**Point defects in crystals that contain barium: distance to the site's neighbours, change in volume per atom and substitution energy**

This table holds calculated values of distance to the site's neighbours, change in volume per atom and substitution energy for 7 point defects in crystals that contain barium. The calculations used PET-OMAD-S and were run in UPET.

```
crystal      crystal structure                                                                defect  mean distance to neighbours (Å)  change in volume (%)  substitution energy (eV)
BaTiO3                    Amm2     Cs-doped, +1% biaxial strain in the (001) plane, cell of 30 atoms                            2.900                  0.90                      4.29
Ba2CuHgO4               P4/mmm                                            Cs-doped, cell of 32 atoms                            3.008                  0.35                      3.20
BaMoO3        cubic perovskite                                            Cs-doped, cell of 40 atoms                            2.889                  0.02                      2.51
Ba3Al3Ga2             P6_3/mmc                                            Cu-doped, cell of 32 atoms                            2.485                 -0.41                      0.98
BaAlSiH                   P3m1  Sn-doped, +0.5% biaxial strain in the (0001) plane, cell of 36 atoms                            1.968                  0.58                      0.51
Ba3Al3SiGe2                R32                                            Zn-doped, cell of 36 atoms                            2.477                  0.76                      0.43
BaZrO3        cubic perovskite                                            Hf-doped, cell of 40 atoms                            2.079                 -0.28                     -0.37
```

As the distance to the site's neighbours grows, the substitution energy tends to grow with it, though not in every case. Compare Cs-doped Ba2CuHgO4 and Cs-doped BaTiO3: the distance to the site's neighbours is 3.008 Å for Cs-doped Ba2CuHgO4 and 2.900 Å for Cs-doped BaTiO3, while the substitution energy is 3.20 eV and 4.29 eV. Against the tendency, the substitution energy of Cs-doped Ba2CuHgO4 is lower. Cs-doped BaTiO3 reaches the highest substitution energy in the table (4.29 eV), while Hf-doped BaZrO3 has the lowest (-0.37 eV). The mean substitution energy is 2.41 eV for the 4 crystals that contain oxygen and 0.64 eV for the remaining ones. Defect energies are given for neutral defects, with atoms exchanged with the pure elements.